## Calculated volume per atom, density and minimum direct gap of crystals of space group P-43m

We calculated the volume per atom, density and minimum direct gap of 7 crystals of space group P-43m with HSE06, using VASP 6.6.1. The results are collected in the table.

| crystal | volume per atom (Å³) | density (g/cm³) | minimum direct gap (eV) |
|---|---|---|---|
| ScB3N4 | 7.744 | 3.58 | 4.8 |
| Mg3CdTe4 | 34.072 | 4.24 | 2.7 |
| Mg3HgTe4 | 34.089 | 4.77 | 2.0 |
| Ga4As3P | 22.209 | 5.00 | 1.7 |
| Ga3InAs4 | 24.222 | 5.34 | 0.9 |
| Ga3InSb4 | 30.359 | 5.54 | 0.4 |
| Ga4BiAs3 | 24.826 | 5.96 | 0.3 |

The order of the crystals by density is the exact reverse of their order by minimum direct gap. Of the crystals in the table, Ga4BiAs3 has the highest density (5.96 g/cm³) and ScB3N4 the lowest (3.58 g/cm³).